For 16 crystals that contain vanadium, formation energy, density and mean nearest-neighbour distance were computed using PBE in VASP 6.6.1, and the results are collected below. The column for mean atomic mass is taken from the formula of each crystal.

\begin{tabular}{lrrrrr}
\hline
crystal & structure & formation energy (eV/atom) & density (g/cm³) & mean nearest-neighbour distance (Å) & mean atomic mass (u) \\
\hline
VWN2 & P3m1 & -0.68 & 11.45 & 2.1159 & 65.7 \\
HfTaVC3 & P-3m1 & -0.69 & 11.32 & 2.1944 & 74.4 \\
VW4Si10 & I4/mmm & -0.36 & 8.74 & 2.5858 & 71.1 \\
TaVSi2 & Cmmm & -0.24 & 8.23 & 2.5018 & 72.0 \\
Nb5VN3 & Cm & -0.94 & 7.87 & 2.1057 & 61.9 \\
V3Cu3Sn2 & P-6m2 & 0.07 & 7.86 & 2.5761 & 72.6 \\
Nb4VSi & P4/mcc & -0.14 & 7.36 & 2.6430 & 75.1 \\
ZrV2N3 & P-3m1 & -1.16 & 6.59 & 2.1226 & 39.2 \\
Ta3VO10 & Pm & -2.66 & 6.55 & 1.8867 & 53.8 \\
V3Co4NiSi4 & Pm & -0.52 & 6.50 & 2.3217 & 46.6 \\
VPbO4 & I4\_1/amd & -1.75 & 6.09 & 1.8419 & 53.7 \\
VC & WC type & -0.14 & 5.63 & 2.1116 & 31.5 \\
V5Si3 & P6\_3/mcm & -0.54 & 5.31 & 2.4498 & 42.4 \\
CeVO4 & I4\_1/amd & -3.01 & 4.82 & 1.8489 & 42.5 \\
VCo4Si10 & I4/mmm & -0.38 & 4.69 & 2.3299 & 37.8 \\
V2CdO6 & C2/m & -2.12 & 3.80 & 1.7817 & 34.5 \\
\hline
\end{tabular}

- Of all entries, Nb4VSi has the largest mean nearest-neighbour distance (2.6430 Å) and V2CdO6 the smallest (1.7817 Å).
- The formation energy mostly follows the mean nearest-neighbour distance: the larger the one, the higher the other, with some exceptions.
- Compare V5Si3 with VC. The mean nearest-neighbour distance of V5Si3 is 2.4498 Å, that of VC 2.1116 Å, and yet the formation energy of V5Si3 (-0.54 eV/atom) is lower than that of VC (-0.14 eV/atom).